## Single layers that contain sulfur compared by ionisation energy, mean nearest-neighbour distance, band gap and electron affinity

This entry collects calculated values of the ionisation energy, mean nearest-neighbour distance, band gap and electron affinity for 7 single layers that contain sulfur. All calculations were carried out in Quantum ESPRESSO at the PBEsol level.

```
crystal   ionisation energy (eV)  mean nearest-neighbour distance (Å)  band gap (eV)  electron affinity (eV)
Cu2MoS4                     5.72                               2.2433          1.245                   4.475
TaRhS4                      5.81                               2.3696          0.356                   5.456
NbReS4                      5.82                               2.3885          1.411                   4.406
Sc2Ge2S5                    5.94                               2.5714          0.854                   5.090
Nb2MoS6                     5.98                               2.4252          0.000                   5.879
ZnS                         6.05                               2.2152          2.640                   3.411
Sc2Pb2S5                    6.15                               2.6836          0.490                   5.663
```

In general, a larger electron affinity goes together with a smaller band gap in this set, although the relation is not strict. An exception is Sc2Pb2S5 compared with TaRhS4: its electron affinity is larger, 5.663 eV against 5.456 eV, yet its band gap, 0.490 eV, is larger than the 0.356 eV of TaRhS4. The largest band gap in the table belongs to ZnS (2.640 eV), the smallest to Nb2MoS6 (0.000 eV).